The table covers 8 crystals that contain oxygen. Their densities of states near the Fermi level were obtained from calculations with r2SCAN+D4 in VASP. All calculations start from structures previously relaxed with PBE+D3(BJ). Unlike the other columns, the mean atomic mass does not come from the calculations but from the formula.

```
crystal          mean atomic mass (u)  DOS within 0.2 eV of the Fermi level (states/eV per atom)
InAuO2 (P4mm)                   85.95                                                        0.5
GaInO2 (P4mm)                   54.14                                                        0.4
GaCuO2 (P4mm)                   41.32                                                        0.4
GaHgO2 (P4mm)                   75.58                                                        0.3
InHgO2 (P4mm)                   86.85                                                        0.3
AlInO2 (P4/mmm)                 43.45                                                        0.2
Bi2TeO2 (R-3m)                 115.51                                                        0.1
AlAgSeO (Pmm2)                  57.46                                                        0.1
```

In this set, knowing the mean atomic mass gives no useful indication of the density of states near the Fermi level. With almost equal mean atomic masses, 85.95 u and 86.85 u, InAuO2 and InHgO2 still differ clearly in density of states near the Fermi level: 0.5 states/eV per atom against 0.3 states/eV per atom.